## Calculated band gaps of crystals of space group P-1

The values of band gaps in this table are calculated, not measured. They come from HSE06@PBE runs in GPAW 26.7.0 for 10 crystals of space group P-1. Before these calculations, each structure had been relaxed with r2SCAN. The mean atomic mass is not a calculated result. It follows from the formula.

```json
[
  {"crystal": "ZnGe2O5", "mean atomic mass (u)": 36.3, "band gap (eV)": 4.00},
  {"crystal": "Zn2PHSe5", "mean atomic mass (u)": 62.0, "band gap (eV)": 2.71},
  {"crystal": "Mg6ZnCdS8", "mean atomic mass (u)": 36.3, "band gap (eV)": 2.66},
  {"crystal": "K4PbO4", "mean atomic mass (u)": 47.5, "band gap (eV)": 3.28},
  {"crystal": "Li2W2O7", "mean atomic mass (u)": 44.9, "band gap (eV)": 5.33},
  {"crystal": "Zn2PHO5", "mean atomic mass (u)": 27.0, "band gap (eV)": 5.37},
  {"crystal": "SiGeS4O12", "mean atomic mass (u)": 23.4, "band gap (eV)": 5.65},
  {"crystal": "ZrHfSn2O8", "mean atomic mass (u)": 52.9, "band gap (eV)": 4.41},
  {"crystal": "Na5H7Se4O18", "mean atomic mass (u)": 21.3, "band gap (eV)": 5.63},
  {"crystal": "CaCd3C4O12", "mean atomic mass (u)": 30.9, "band gap (eV)": 4.97}
]
```

The band gap ranges from 2.66 eV for Mg6ZnCdS8 to 5.65 eV for SiGeS4O12. Where the mean atomic mass is higher, the band gap is mostly smaller. ZrHfSn2O8 and Mg6ZnCdS8 do not fit the tendency. The mean atomic mass is 52.9 u for ZrHfSn2O8 and 36.3 u for Mg6ZnCdS8. The band gap is 4.41 eV for ZrHfSn2O8 and 2.66 eV for Mg6ZnCdS8, so the band gap of ZrHfSn2O8 is larger. The 4 crystals that contain zinc have a mean band gap of 3.69 eV. The others have a mean of 4.88 eV.